For 9 crystals of space group P6_3mc, we calculated the lattice parameter a, minimum direct gap and formation energy with PBE+D3(BJ), using CP2K, and gathered the results in the table.

```
crystal    a (Å)  minimum direct gap (eV)  formation energy (eV/atom)
AlGa2Sb3  4.3403                      0.2                     −0.1028
BiTeCl    4.2643                      1.1                     −0.6358
AlGa2As3  4.0099                      0.7                     −0.3403
GaInSe2   3.9038                      0.4                     −0.5082
AlGa2P3   3.8482                      1.6                     −0.4995
ZnS       3.8058                      2.1                     −0.9113
GaS       3.5920                      1.6                     −0.7651
MgZn2O3   3.2849                      1.3                     −1.8335
AlGa2N3   3.1733                      2.4                     −0.9014
```

AlGa2Sb3 has the largest lattice parameter a in the table, at 4.3403 Å, and AlGa2N3 the smallest, at 3.1733 Å. The minimum direct gap generally moves against the lattice parameter a. Crystals with a larger lattice parameter a mostly show a smaller minimum direct gap, even if not all of them do. Compare BiTeCl with GaInSe2. BiTeCl has a larger lattice parameter a, 4.2643 Å against 3.9038 Å, and still its minimum direct gap, at 1.1 eV, is larger than that of GaInSe2, at 0.4 eV.